The following values of the band gaps refer to 9 crystals of three elements and were obtained from WC calculations performed with Quantum ESPRESSO 7.5. The structural parameters on which these values rest were obtained in an earlier relaxation with PBEsol. The mean atomic mass in the table is not a result of the calculations but follows directly from the chemical formula.

\begin{tabular}{lrrr}
\hline
crystal & structure & mean atomic mass (u) & band gap (eV) \\
\hline
La2MoO6 & P-31m & 52 & 1.74 \\
MgScGe2 & Amm2 & 54 & 0.00 \\
TaVO5 & P2\_1/m & 45 & 1.57 \\
BaTiO3 & Amm2 & 47 & 2.10 \\
Zn2SeS & Pmn2\_1 & 60 & 1.47 \\
Zr4Ru2N & Fd-3m & 83 & 0.00 \\
Ir8SiGe3 & Pmm2 & 149 & 0.00 \\
ZrTiO4 & P-4m2 & 34 & 2.40 \\
MnNi2Sb & Heusler & 74 & 0.00 \\
\hline
\end{tabular}

A mean band gap of 1.95 eV is found for the 4 entries that contain oxygen, compared with 0.29 eV for the rest of the table. In general, a higher mean atomic mass goes together with a smaller band gap in this set, although the relation is not strict. An exception is La2MoO6 compared with TaVO5: its mean atomic mass is higher, 52 u against 45 u, yet its band gap, 1.74 eV, is larger than the 1.57 eV of TaVO5.